Below are 6 crystals that contain arsenic with their volume per atom and band gap, all computed with PBE+D3(BJ) using ABINIT.

| crystal | structure | volume per atom (Å³) | band gap (eV) |
|---|---|---|---|
| B4AsN3 | P-6m2 | 11.409 | 0.343 |
| AlBAsN | P-6m2 | 14.925 | 0.000 |
| As2IBrO2 | P4mm | 18.864 | 0.363 |
| Al3SbAs2 | P3m1 | 24.739 | 0.752 |
| InAs | zinc blende | 28.631 | 0.000 |
| SrPbAsI | Pmm2 | 45.203 | 0.194 |

The volume per atom is largest for SrPbAsI (45.203 Å³) and smallest for B4AsN3 (11.409 Å³). Here the volume per atom gives no clear indication of the band gap.

These results say nothing about whether every crystal listed can be made. Some have only been proposed on paper.